In GPAW, with HSE06@PBE, the minimum direct gaps were calculated for 8 crystals with the rock-salt structure, and the table reports the results. All calculations start from structures previously relaxed with r2SCAN. Unlike the other columns, the mean atomic mass comes from the formula rather than from the calculations.

| crystal | mean atomic mass (u) | minimum direct gap (eV) |
|---|---|---|
| BaS | 84.70 | 3.28 |
| MgSe | 51.64 | 3.55 |
| ZnO | 40.69 | 3.77 |
| CaSe | 59.52 | 4.18 |
| CaS | 36.07 | 4.48 |
| KI | 83.00 | 4.83 |
| CaO | 28.04 | 6.03 |
| NaCl | 29.22 | 6.50 |

At 6.50 eV, the minimum direct gap of NaCl is the largest in the set. That of BaS, 3.28 eV, is the smallest. Crystals with a larger minimum direct gap mostly have a lower mean atomic mass.

An exception is KI against ZnO: KI has the larger minimum direct gap of the two (4.83 eV against 3.77 eV), yet its mean atomic mass of 83.00 u is higher than that of ZnO (40.69 u). For CaO 6.03 eV, CaS 4.48 eV, CaSe 4.18 eV, which differ only in one element taken further down its group, the minimum direct gap goes down at each step.